Each row is one of 7 point defects in crystals that contain scandium. The gap between filled and empty levels and maximum atomic spin moment come from calculations with r2SCANh. The program was VASP 6.6.1. The calculations used structures already relaxed with a different method, PBEsol.

```
crystal	crystal structure	defect	gap between filled and empty levels (eV)	max. spin moment of an atom (μB)
ScGaO3	C2/m	16.7% N	1.77	0.58
ScAlTeC	R3m	Sc vacancy, cell of 27 atoms	1.35	0.33
Sc3PO7	R3m	14.3% F	1.00	0.24
ScAl3O6	R3	Al vacancy (site 3 of 3), cell of 39 atoms	0.62	0.51
ScNbGe2O8	I-4	Ge vacancy (site 1 of 2), cell of 23 atoms	1.69	0.69
ScGa2InO6	P-3m1	Cd-doped, cell of 30 atoms	0.82	0.31
ScInCS	P3m1	C vacancy, cell of 35 atoms	0.72	0.59
```

The largest maximum atomic spin moment belongs to the Ge vacancy in ScNbGe2O8, with 0.69 μB. The smallest maximum atomic spin moment belongs to Sc3PO7 with 14.3% F, with 0.24 μB. Do not look for a pattern between maximum atomic spin moment and gap between filled and empty levels here. The table shows none. Compare ScGaO3 with 16.7% N and the C vacancy in ScInCS. The maximum atomic spin moment is nearly equal, 0.58 μB against 0.59 μB, but the gap between filled and empty levels is not: 1.77 eV for ScGaO3 with 16.7% N, 0.72 eV for the C vacancy in ScInCS.